# A comparison of density and volume per atom in crystals of two elements

In the following table, 14 crystals of two elements are compared by their density and volume per atom. These values come from calculations with PBE+D3(BJ) in CP2K.

| crystal | density (g/cm³) | volume per atom (Å³) |
|---|---|---|
| SnBi (rock salt) | 8.687 | 31.32 |
| InN (rock salt) | 8.287 | 12.91 |
| InSn (P4/mmm) | 7.176 | 27.02 |
| GeO2 (rutile) | 6.004 | 9.65 |
| CuCl (CsCl type) | 5.266 | 15.61 |
| ZnSe (wurtzite) | 5.240 | 22.87 |
| BaSe (rock salt) | 5.013 | 35.82 |
| GeSe2 (P3_221) | 4.887 | 26.11 |
| P5I2 (R-3m) | 4.507 | 21.51 |
| BaS (rock salt) | 4.258 | 33.03 |
| SiP2 (Pa-3) | 3.273 | 15.22 |
| Rb2Se (antifluorite) | 3.224 | 42.90 |
| SeS3 (P3_121) | 3.091 | 23.52 |
| SrO10 (P4/mcc) | 2.865 | 13.05 |

For this set of crystals, the volume per atom does not follow the density in any obvious way. Density can be found by dividing the mean atomic mass by the volume per atom. If the mass is given in u and the volume in Å³, the result is multiplied by 1.6605 to convert it to g/cm³. Rb2Se has the largest volume per atom in the table (42.90 Å³), while the smallest volume per atom belongs to GeO2 (9.65 Å³). The 5 crystals that contain selenium have a mean volume per atom of 30.24 Å³, while the others have a mean volume per atom of 19.92 Å³. The volume per atom of SiP2 is 15.22 Å³ and that of Rb2Se is 42.90 Å³, a clear difference, even though their density is nearly the same (3.273 g/cm³ and 3.224 g/cm³).